## The lattice parameter b, lattice parameter c and minimum direct gap of crystals of space group P2_1

For each of 11 crystals of space group P2_1, the table gives the lattice parameter b, lattice parameter c and minimum direct gap as calculated with LDA in VASP 6.6.1.

```json
[
  {"crystal": "ZrGeO4", "b (Å)": 4.8099, "c (Å)": 5.2455, "minimum direct gap (eV)": 3.429},
  {"crystal": "SiGeO4", "b (Å)": 4.9200, "c (Å)": 6.8866, "minimum direct gap (eV)": 4.157},
  {"crystal": "SiGeN2O", "b (Å)": 4.9607, "c (Å)": 5.3609, "minimum direct gap (eV)": 3.993},
  {"crystal": "TiSiN2O", "b (Å)": 4.9911, "c (Å)": 5.6299, "minimum direct gap (eV)": 2.521},
  {"crystal": "ZrTiO4", "b (Å)": 5.0300, "c (Å)": 5.0643, "minimum direct gap (eV)": 2.604},
  {"crystal": "Mg2SiGeN4", "b (Å)": 5.0367, "c (Å)": 6.4985, "minimum direct gap (eV)": 3.794},
  {"crystal": "Zn2SiGeN4", "b (Å)": 5.0649, "c (Å)": 6.2714, "minimum direct gap (eV)": 2.889},
  {"crystal": "ZrHfO4", "b (Å)": 5.1597, "c (Å)": 5.2205, "minimum direct gap (eV)": 3.751},
  {"crystal": "AlGaInN3", "b (Å)": 5.2370, "c (Å)": 5.6236, "minimum direct gap (eV)": 1.861},
  {"crystal": "Zr2TeSO2", "b (Å)": 5.7908, "c (Å)": 5.8449, "minimum direct gap (eV)": 1.929},
  {"crystal": "SiGe", "b (Å)": 6.7631, "c (Å)": 5.7850, "minimum direct gap (eV)": 0.797}
]
```

The largest minimum direct gap in the table belongs to SiGeO4, at 4.157 eV, and the smallest to SiGe, at 0.797 eV. On the whole, a larger minimum direct gap goes with a smaller lattice parameter b.

The tendency does not hold for ZrHfO4 and TiSiN2O. Here the crystal with the larger minimum direct gap, ZrHfO4 (3.751 eV against 2.521 eV), has the larger lattice parameter b (5.1597 Å against 4.9911 Å). SiGeN2O and ZrGeO4 likewise break the trend. The minimum direct gap of SiGeN2O is larger, at 3.993 eV compared with 3.429 eV, whereas its lattice parameter b is larger: 4.9607 Å against 4.8099 Å for ZrGeO4.